Below are the electron affinity and minimum direct gap of 10 films that contain aluminium. All values come from PBE+D3(BJ) calculations run in CP2K. All calculations start from structures relaxed with PBEsol.

| crystal | crystal structure | film | electron affinity (eV) | minimum direct gap (eV) |
|---|---|---|---|---|
| AlInAg2Se4(100) | I-4 | 9.0 Å | 5.1 | 0.7 |
| AlN(10-10) | wurtzite | 10.8 Å | 3.1 | 2.8 |
| AlInP2(010) | Cm | 10.0 Å | 3.9 | 1.9 |
| AlGa2P3(100) | I-4m2 | 7.7 Å | 4.3 | 1.8 |
| AlGaInP3(010) | Imm2 | 4.0 Å | 3.8 | 1.7 |
| AlGaB2N4(010) | Cm | 4.2 Å | 3.9 | 1.5 |
| Al2InP3(010) | Imm2 | 5.9 Å | 5.2 | 0.7 |
| Al2GaInO6(10-10) | P-3m1 | 8.2 Å | 4.4 | 1.8 |
| AlInB2Sb4(010) | Cm | 4.0 Å | 4.0 | 1.0 |
| AlBiO3(11-20) | R-3 | 10.1 Å | 3.4 | 2.6 |

The electron affinity and the minimum direct gap mostly move in opposite directions here. A crystal with a larger electron affinity usually has a smaller minimum direct gap. The trend does not hold for AlGa2P3(100) and AlGaB2N4(010). The electron affinity is 4.3 eV for AlGa2P3(100) and 3.9 eV for AlGaB2N4(010), while the minimum direct gap is 1.8 eV for AlGa2P3(100), which is larger than the 1.5 eV of AlGaB2N4(010). Likewise, Al2GaInO6(10-10) has a larger electron affinity than AlInB2Sb4(010) (4.4 eV vs. 4.0 eV) but a minimum direct gap that is larger (1.8 eV vs. 1.0 eV).